Mean nearest-neighbour distance and ionisation energy computed for a set of films that contain tellurium

This table holds the mean nearest-neighbour distance and ionisation energy for 13 films that contain tellurium. None of it is measured: the numbers were computed with PBE, using VASP 6.6.1.

```
crystal            crystal structure    film  mean nearest-neighbour distance (Å)  ionisation energy (eV)
Pb3TeSe2(010)                   C2/m  20.2 Å                               3.0300                    4.67
SnPbTe2(110)                  P4/mmm  16.2 Å                               3.1440                    4.19
As2Te2S(010)                    C2/m   3.9 Å                               2.4953                    5.16
CdTe(11-20)                 wurtzite   9.3 Å                               2.8110                    5.44
Mg2ZnHgTe4(11-20)                R3m  11.4 Å                               2.7416                    5.33
MgCd2Te2Se(11-20)               P3m1   6.8 Å                               2.6897                    5.54
Pb2TeS(11-20)                   R-3m   8.9 Å                               2.8425                    4.76
AuSbTe2(11-20)                   R3m   4.1 Å                               2.7018                    3.97
Ge2Sb2Te5(010)                    Cm   6.1 Å                               2.7693                    4.54
HgWTeO6(100)                 P-42_1m  10.6 Å                               1.8902                    7.52
ZnHgTeS(11-20)                   R3m   6.5 Å                               2.4405                    5.47
Cd2TeS(11-20)                    R3m   4.4 Å                               2.5691                    5.70
Sb4Te3S3(010)                   C2/m   8.2 Å                               2.5884                    5.15
```

The largest mean nearest-neighbour distance belongs to SnPbTe2(110), with 3.1440 Å, and the smallest mean nearest-neighbour distance to HgWTeO6(100), with 1.8902 Å. If you sort by mean nearest-neighbour distance, you will see the ionisation energy fall as the mean nearest-neighbour distance rises for most of the crystals, though not for every one. For Pb2TeS(11-20) and AuSbTe2(11-20) the rule breaks down. The mean nearest-neighbour distance is 2.8425 Å for Pb2TeS(11-20) and 2.7018 Å for AuSbTe2(11-20), while the ionisation energy is 4.76 eV for Pb2TeS(11-20) and 3.97 eV for AuSbTe2(11-20), so the ionisation energy of Pb2TeS(11-20) is higher. Although MgCd2Te2Se(11-20) and AuSbTe2(11-20) are close in mean nearest-neighbour distance (2.6897 Å and 2.7018 Å), they are well apart in ionisation energy (5.54 eV and 3.97 eV).